Here we collect the distance to the site's neighbours and gap between filled and empty levels of 12 point defects in crystals that contain oxygen. Every value was calculated with r2SCAN+D3(BJ), using the unnamed code.

| crystal | crystal structure | defect | mean distance to neighbours (Å) | gap between filled and empty levels (eV) |
|---|---|---|---|---|
| NbGaO4 | P2/c | V-doped, cell of 48 atoms | 1.91 | 2.768 |
| CdSnO3 | Pnma | 4.17% Se | 2.45 | 0.965 |
| BaZn2O3 | Immm | 25% In | 2.19 | 0.000 |
| HfNb3O6 | R-3 | Zr-doped, cell of 40 atoms | 2.10 | 1.243 |
| Ta2O5 | Cmmm | 20% H | 1.86 | 0.000 |
| In2CdO4 | spinel | Zn-doped, cell of 56 atoms | 2.10 | 0.000 |
| Ca3SnO | Pm-3m | Sb-doped, cell of 40 atoms | 3.41 | 0.000 |
| TiO2 | I4_1/amd | Sc-doped, cell of 30 atoms | 2.06 | 0.000 |
| NiO2 | CdI2 type | Pd-doped, cell of 54 atoms | 1.97 | 1.255 |
| LiNbO3 | R3c | Ir-doped, cell of 40 atoms | 1.96 | 0.000 |
| CaSnO3 | R-3 | P-doped, cell of 40 atoms | 2.56 | 1.160 |
| AgSbO3 | Fd-3m | P-doped, cell of 40 atoms | 1.73 | 0.744 |

- The distance to the site's neighbours ranges from 1.73 Å for P-doped AgSbO3 up to 3.41 Å for Sb-doped Ca3SnO.
- Sorting by distance to the site's neighbours leaves the gap between filled and empty levels scattered without a clear pattern.
- If we split the table, the 3 crystals that contain tin come to a mean distance to the site's neighbours of 2.81 Å, against 1.99 Å for all others.
- Pd-doped NiO2 and Ir-doped LiNbO3 have nearly the same distance to the site's neighbours (1.97 Å and 1.96 Å), but their gap between filled and empty levels differs clearly (1.255 eV against 0.000 eV).